### Computed mean nearest-neighbour distance and minimum direct gap of films that contain indium

The table lists mean nearest-neighbour distance and minimum direct gap for 8 films that contain indium, calculated at the PBEsol level with the unnamed code.

| crystal | crystal structure | film | mean nearest-neighbour distance (Å) | minimum direct gap (eV) |
|---|---|---|---|---|
| In4AsP3(11-20) | R3m | 10.5 Å | 2.54 | 0.981 |
| Ga2In2AsN3(11-20) | R3m | 3.5 Å | 1.97 | 1.745 |
| AlInSbAs(11-20) | P3m1 | 13.0 Å | 2.54 | 0.780 |
| La2ScInO6(010) | P2_1/c | 11.3 Å | 2.14 | 2.791 |
| Ga4InP5(11-20) | R3m | 7.8 Å | 2.35 | 1.580 |
| Li2InSbSe4(100) | I-4m2 | 5.6 Å | 2.62 | 0.741 |
| In20Sb2As3P15(11-20) | – | 10 Å, Sb at the surface | 2.54 | 0.972 |
| In20As3P15N2(11-20) | – | 10 Å, N at the surface | 2.46 | 0.761 |

The mean nearest-neighbour distance of Li2InSbSe4(100), 2.62 Å, is the largest mean nearest-neighbour distance listed, while that of Ga2In2AsN3(11-20), 1.97 Å, is the smallest mean nearest-neighbour distance. Crystals with a larger mean nearest-neighbour distance mostly have a smaller minimum direct gap, though not without exception. In4AsP3(11-20) and In20As3P15N2(11-20) go against this tendency: In4AsP3(11-20) has the larger mean nearest-neighbour distance (2.54 Å against 2.46 Å), yet its minimum direct gap is larger (0.981 eV against 0.761 eV).